A table of films with (100) faces that contain gallium with their band gap and surface energy

This table holds calculated band gap and surface energy for 6 films with (100) faces that contain gallium. The method was PBEsol, run in VASP.

| crystal | crystal structure | film | band gap (eV) | surface energy (J/m²) |
|---|---|---|---|---|
| TiGa3(100) | I4/mmm | 7.5 Å | 0.00 | 1.698 |
| CaGaN(100) | P4/nmm | 5.3 Å | 0.00 | 1.302 |
| GaSbP2(100) | Ima2 | 9.6 Å | 0.00 | 0.730 |
| Ga(100) | Cmce | 4.5 Å | 0.00 | 0.701 |
| GaAlSb2(100) | P-4m2 | 6.5 Å | 0.00 | 0.628 |
| AlGa2Bi3(100) | I-4m2 | 4.5 Å | 0.67 | 0.371 |

Compare the surface energy with the band gap. In most cases the crystal whose surface energy is higher has the smaller band gap. TiGa3(100) has the highest surface energy in the table, at 1.698 J/m². AlGa2Bi3(100) has the lowest surface energy, at 0.371 J/m².